**Computed maximum gap near the Fermi level and substitution energy for arsenic-doped crystals**

Here we summarize HSE06 calculations in the unnamed plane-wave code of the maximum gap near the Fermi level and substitution energy for 11 arsenic-doped crystals.

```
crystal   crystal structure                      defect  max. gap near the Fermi level (eV)  substitution energy (eV)
AgBC4N4               P-43m  As-doped, cell of 40 atoms                                 4.9                      2.28
LiNbO3                  R3c  As-doped, cell of 40 atoms                                 4.4                      6.18
ZnAlNO               Pca2_1  As-doped, cell of 32 atoms                                 2.6                      3.67
Pt2Bi2O7              Fd-3m  As-doped, cell of 44 atoms                                 2.0                      0.25
ZnAl2O4              spinel  As-doped, cell of 28 atoms                                 1.8                      5.38
MgCd5S6                P3m1  As-doped, cell of 36 atoms                                 1.7                      2.77
Ga2S3                    Cc  As-doped, cell of 40 atoms                                 1.4                      1.99
BaTiO3                 Amm2  As-doped, cell of 40 atoms                                 1.1                      8.23
CaP                   P-62m  As-doped, cell of 72 atoms                                 1.0                      0.02
TiFe4Si3             P4/mmm  As-doped, cell of 32 atoms                                 0.9                      2.98
YN                rock salt  As-doped, cell of 54 atoms                                 0.8                      2.97
```

Across the table, the maximum gap near the Fermi level does not follow the substitution energy in any obvious way. The maximum gap near the Fermi level is largest for As-doped AgBC4N4, with 4.9 eV, and smallest for As-doped YN, with 0.8 eV. The defects are neutral, and their energies are for atoms exchanged with the pure elements.